# Calculated values: lattice parameter b, density of states near the Fermi level and density of crystals of space group C222 that contain tungsten

Below are 7 crystals of space group C222 that contain tungsten with their lattice parameter b, density of states near the Fermi level and density. The values come from calculations with PBE, run in CP2K. The mean atomic mass is not a calculated result. It follows from the formula.

| crystal | b (Å) | DOS within 0.2 eV of the Fermi level (states/eV per atom) | mean atomic mass (u) | density (g/cm³) |
|---|---|---|---|---|
| Al4Pt2W3 | 8.428 | 0.724 | 116.62 | 12.54 |
| Al4Ni2W3 | 8.117 | 0.758 | 86.31 | 9.95 |
| Ta2WSi6 | 8.287 | 0.279 | 79.36 | 9.21 |
| Ti2Al4W3 | 8.430 | 0.776 | 83.91 | 8.75 |
| V2WGe6 | 8.437 | 0.513 | 80.17 | 8.74 |
| Zr2WGe6 | 8.866 | 0.294 | 89.12 | 8.50 |
| WGe2O6 | 11.906 | 0.194 | 47.23 | 3.85 |

Of these crystals, WGe2O6 has the largest lattice parameter b, at 11.906 Å. Al4Ni2W3 has the smallest lattice parameter b, at 8.117 Å. In general, the higher the density, the smaller the lattice parameter b. One exception is Al4Pt2W3 against Al4Ni2W3. Al4Pt2W3 has the higher density (12.54 g/cm³ against 9.95 g/cm³), but its lattice parameter b is larger: 8.428 Å against 8.117 Å. Of these crystals, 3 contain germanium. Their mean lattice parameter b is 9.736 Å, against 8.316 Å for the others.